# Outward shift of the neighbours, defect formation energy and maximum shift of a host atom of point defects in crystals that contain tin, calculated values

I computed the outward shift of the neighbours, defect formation energy and maximum shift of a host atom for 14 point defects in crystals that contain tin with PBEsol, using GPAW 26.7.0, and collect the results in the following table.

| crystal | crystal structure | defect | mean outward shift of neighbours (Å) | defect formation energy (eV) | max. shift of a host atom (Å) |
|---|---|---|---|---|---|
| Sn3Se4S2 | – | Sn vacancy (next to 1 S and 5 Se), sheet, cell of 26 atoms | -0.416 | 2.5 | 2.3 |
| Si5Sn3 | P-43m | Si vacancy (next to 4 Si), cell of 31 atoms | -0.593 | 3.4 | 0.6 |
| GeSnTeS | R3m | Te vacancy, cell of 27 atoms | -0.060 | 1.9 | 0.6 |
| TiSn3S8 | R-3m | S vacancy (next to 2 Sn and 1 Ti), cell of 23 atoms | 0.168 | 1.1 | 0.5 |
| Si4SnC5 | R3m | Si-on-C antisite (site 2 of 5), cell of 40 atoms | 0.237 | 4.2 | 0.4 |
| Si3SnC4 | P-43m | Si-on-C antisite, cell of 32 atoms | 0.255 | 2.9 | 0.3 |
| Si2GeSn | P-4m2 | Si-on-Sn antisite, cell of 32 atoms | -0.173 | -0.3 | 0.2 |
| Si5GeSn2 | Cmm2 | Ge-on-Sn antisite, cell of 32 atoms | -0.130 | -0.3 | 0.1 |
| Ge3Sn | P3m1 | Sn-on-Ge antisite (site 2 of 6), cell of 32 atoms | 0.108 | 0.2 | 0.1 |
| SnBiSbTe4 | – | Bi-on-Sb antisite, sheet, cell of 28 atoms | 0.059 | -0.2 | 0.1 |
| SnPbSe2 | P4/mmm | Se-on-Pb antisite, cell of 32 atoms | -0.065 | 2.3 | 0.1 |
| Ti2SnCN2 | P3m1 | Sn-on-Ti antisite (next to 6 N), cell of 24 atoms | 0.028 | 6.0 | 0.1 |
| SiGe3Sn2 | P3m1 | Ge-on-Si antisite, cell of 24 atoms | 0.040 | -0.2 | 0.0 |
| SiGe2Sn | R3m | Si-on-Ge antisite (next to 3 Si and 1 Sn), cell of 28 atoms | -0.042 | 0.1 | 0.0 |

The outward shift of the neighbours ranges from -0.593 Å for the Si vacancy in Si5Sn3 up to 0.255 Å for the Si-on-C antisite in Si3SnC4. Sorting the crystals by outward shift of the neighbours does not bring their maximum shift of a host atom into any recognisable order. The mean outward shift of the neighbours is 0.173 Å among the 3 crystals that contain carbon and -0.100 Å among the others. Each defect is neutral, and any atom added or removed is exchanged with its pure element.